**Results for crystals of three elements: volume per atom and estimated Vickers hardness**

Calculated with PBE in CP2K 2026.2, the volume per atom and estimated Vickers hardness of 9 crystals of three elements are collected in the table below.

| crystal | volume per atom (Å³) | estimated Vickers hardness (GPa) |
|---|---|---|
| Si4GeC3 (P-43m) | 12.87 | 17.2 |
| Si4Ge3C (P-43m) | 18.57 | 10.0 |
| Al2InP3 (P3m1) | 22.63 | 6.2 |
| Al3SbAs2 (Imm2) | 25.75 | 5.5 |
| Al2InAs3 (P3m1) | 25.64 | 5.2 |
| GaAlSb2 (R3m) | 30.28 | 4.4 |
| Al2InSb3 (P3m1) | 32.34 | 3.9 |
| In2BAs3 (P3m1) | 24.47 | 3.7 |
| InAlSb2 (R3m) | 33.51 | 3.6 |

Si4GeC3 has the highest estimated Vickers hardness, 17.2 GPa, while InAlSb2 has the lowest, 3.6 GPa. Where the volume per atom is larger, the estimated Vickers hardness is usually lower.

The tendency fails for Al3SbAs2 and In2BAs3. Although Al3SbAs2 has the larger volume per atom, 25.75 Å³ against 24.47 Å³, its estimated Vickers hardness of 5.5 GPa is higher than the 3.7 GPa of In2BAs3. Down the group, the estimated Vickers hardness falls without a break: Al2InP3 6.2 GPa, Al2InAs3 5.2 GPa, Al2InSb3 3.9 GPa. Averaged over the 6 crystals that contain aluminium, the estimated Vickers hardness is 4.8 GPa, against 10.3 GPa for the rest.